Films with (010) faces that contain chlorine: calculated band gap, mean nearest-neighbour distance and electron affinity

We calculated the band gap, mean nearest-neighbour distance and electron affinity of 15 films with (010) faces that contain chlorine with PBEsol as implemented in GPAW, and the table that follows reports the values obtained.

```
crystal         crystal structure                               film  band gap (eV)  mean nearest-neighbour distance (Å)  electron affinity (eV)
Rb2K3Cl5(010)                C2/m                              8.0 Å            4.2                                 3.22                    1.25
RbK5Cl6(010)                 C2/m                             13.4 Å            4.4                                 3.07                    1.45
KNa2Cl3(010)                 Immm                             14.8 Å            4.9                                 2.83                    1.49
Li4BrCl3(010)                C2/m                              9.1 Å            4.7                                 2.45                    1.67
BaCl2(010)                   Pnma                              7.0 Å            5.2                                 2.99                    1.90
SrCl2(010)                      –            13 Å, Cl at the surface            5.0                                 2.83                    2.50
CaCl2(010)                   Pnnm                              9.6 Å            5.3                                 2.67                    2.54
BaPCl(010)                     Cc                              4.7 Å            1.1                                 2.53                    2.61
Sr2ICl3(010)                    –             13 Å, I at the surface            3.8                                 2.91                    2.85
Na2CdCl4(010)                Pbam                             11.8 Å            3.8                                 2.62                    3.19
Bi4PClO4(010)                C2/m                              3.8 Å            1.0                                 2.24                    3.40
TlBiCl4(010)                 Cmmm                              5.1 Å            2.3                                 2.77                    4.26
AgBi2S3Cl(010)             P2_1/m                              6.0 Å            1.0                                 2.53                    4.43
Si2Ge2Cl(010)                   –  13 Å, H-capped, Cl at the surface            0.3                                 2.27                    5.33
SiGe3Cl(010)                    –  13 Å, H-capped, Cl at the surface            0.2                                 2.31                    5.60
```

At the upper end of the electron affinity values stands SiGe3Cl(010) with 5.60 eV, and at the lower end stands Rb2K3Cl5(010) with 1.25 eV. As a rule, though not without exceptions, the crystals with a larger band gap are those with a smaller electron affinity.

One pair that departs from this trend is CaCl2(010) and Rb2K3Cl5(010). Although the band gap of CaCl2(010) is larger (5.3 eV compared with 4.2 eV), its electron affinity of 2.54 eV is larger than the 1.25 eV found for Rb2K3Cl5(010). Splitting the table into the 3 crystals that contain potassium and the rest, we obtain mean electron affinity values of 1.40 eV and 3.36 eV, respectively.